Band gap and electron affinity of films with (11-20) faces

For 7 films with (11-20) faces, the band gap and electron affinity were computed at the r2SCAN level with VASP 6.6.1. The table gives the results.

| crystal | crystal structure | film | band gap (eV) | electron affinity (eV) |
|---|---|---|---|---|
| Mg2Zn2SeS3(11-20) | P3m1 | 3.9 Å | 3.6 | 2.88 |
| ZnCdSe2(11-20) | R3m | 4.1 Å | 2.5 | 3.52 |
| KAsF6(11-20) | R-3 | 11.1 Å | 6.3 | 3.75 |
| Hg2TeS(11-20) | R3m | 4.4 Å | 1.5 | 3.94 |
| AlGaInAs3(11-20) | P3m1 | 6.2 Å | 0.7 | 4.69 |
| AlGaPN(11-20) | P3m1 | 5.2 Å | 1.5 | 4.06 |
| AlInBiAs(11-20) | R3m | 11.2 Å | 0.7 | 4.08 |

AlGaInAs3(11-20) reaches the largest electron affinity in the table (4.69 eV), while Mg2Zn2SeS3(11-20) has the smallest (2.88 eV). The electron affinity and the band gap tend to move in opposite directions. Where the electron affinity is larger, the band gap is mostly smaller. KAsF6(11-20) and Mg2Zn2SeS3(11-20) go against this tendency. KAsF6(11-20) has the larger electron affinity (3.75 eV against 2.88 eV), yet its band gap, 6.3 eV, is larger than that of Mg2Zn2SeS3(11-20), 3.6 eV. Among the 3 crystals that contain aluminium, the electron affinity averages 4.28 eV. Outside this group the average is 3.52 eV.